Below are 16 crystals with the cubic perovskite structure. Their lattice parameter a and transverse speed of sound come from PET-MAD-S 1.6 calculations carried out in UPET 0.3.1. The mean atomic mass was obtained from the chemical formula rather than from the calculations.

```
crystal	a (Å)	mean atomic mass (u)	transverse speed of sound (km/s)
CsPbI3	6.347	144	1.2
KGeI3	5.894	98	1.7
KTaSe3	5.081	91	2.5
CsSrF3	4.763	56	2.3
NaMoS3	4.742	43	2.5
CsCdF3	4.473	60	2.2
BaNaF3	4.202	43	2.9
SrZrO3	4.143	45	4.2
SrHfO3	4.116	63	3.8
BaTaO3	4.086	73	3.3
SrSnO3	4.061	51	4.0
KTaO3	3.994	54	4.1
InWO3	3.972	69	3.3
PbTiO3	3.934	61	3.4
MgAgF3	3.905	38	2.9
NaMoO3	3.864	33	4.4
```

NaMoO3 has the highest transverse speed of sound in the table, 4.4 km/s, and CsPbI3 the lowest, 1.2 km/s. Crystals with a higher transverse speed of sound mostly have a smaller lattice parameter a. For SrZrO3 and MgAgF3, the transverse speed of sound is 4.2 km/s and 2.9 km/s, and the lattice parameter a is 4.143 Å and 3.905 Å. Here the crystal with the higher transverse speed of sound has the larger lattice parameter a, against the tendency. Averaged over the 8 crystals that contain oxygen, the transverse speed of sound is 3.8 km/s. For the remaining crystals the mean is 2.3 km/s.